The values in the table were obtained from SevenNet-l3i5+D3(BJ) calculations in SevenNet and cover the volume per atom and elastic constant C13 of 15 crystals that contain tin.

```
crystal     structure  volume per atom (Å³)  C13 (GPa)
BaCaSn2O6      P4/mmm                13.801         76
TiSnPb2O6        P4mm                13.396         78
Sn3SeS5          P3m1                23.173         15
TiSn2Se3S3       P3m1                22.586         16
ZnSnSe2           R3m                26.803         22
HfZn2SnO6          R3                11.604        118
TiSnPb2O6      P4/mmm                13.030        101
TiSnO3           P4mm                13.320         43
MgSnO2           I4mm                16.778         25
SnSe2       CdI2 type                26.200         17
Hf2SiSnO8       I-4m2                12.020        134
ZnSnO2         P4/nmm                15.007         10
SnSeS            P3m1                24.466         14
CeCuSnH         P-3m1                17.342         70
Ba2SnPbF8        P4mm                17.813         19
```

The elastic constant C13 and the volume per atom mostly ran in opposite directions: crystals with a higher elastic constant C13 generally showed a smaller volume per atom. The tendency did not hold for ZnSnSe2 and ZnSnO2. Although the elastic constant C13 of ZnSnSe2 was higher (22 GPa, compared with 10 GPa), its volume per atom came out larger (26.803 Å³, compared with 15.007 Å³). Of the crystals in the table, ZnSnSe2 had the largest volume per atom, at 26.803 Å³, and HfZn2SnO6 the smallest volume per atom, at 11.604 Å³. We compared the 5 crystals that contain selenium with the rest: their mean volume per atom was 24.646 Å³, compared with 14.411 Å³ for the others.